### Computed volume per atom and band gap for a set of crystals that contain indium

Here we compare 8 crystals that contain indium in terms of their volume per atom and band gap. The values were computed with HSE06, using VASP. It should be kept in mind that the mean atomic mass follows from the formula alone and is not a computed result.

```
crystal       structure  volume per atom (Å³)  band gap (eV)  mean atomic mass (u)
AlIn2Si3C3N3       P31m                11.736            3.4                    35
AlInP2            I-42d                22.836            2.4                    51
InAuS2             R-3m                23.949            1.9                    94
ScInAg2S4           I-4                24.628            2.7                    63
MgIn2SnAs4          I-4                27.943            0.8                    84
GaInTe2          I4/mcm                30.686            0.2                   110
Ca2InAgSe4        I-42m                31.925            2.3                    77
InSb           wurtzite                35.035            0.3                   118
```

In this set, no crystal exceeds InSb in volume per atom (35.035 Å³), and none falls below AlIn2Si3C3N3 (11.736 Å³). On the whole, the volume per atom is larger in crystals whose mean atomic mass is higher, although not in every case. Compare InAuS2 with Ca2InAgSe4. Although InAuS2 has the higher mean atomic mass (94 u versus 77 u), its volume per atom of 23.949 Å³ is smaller than that of Ca2InAgSe4, which is 31.925 Å³.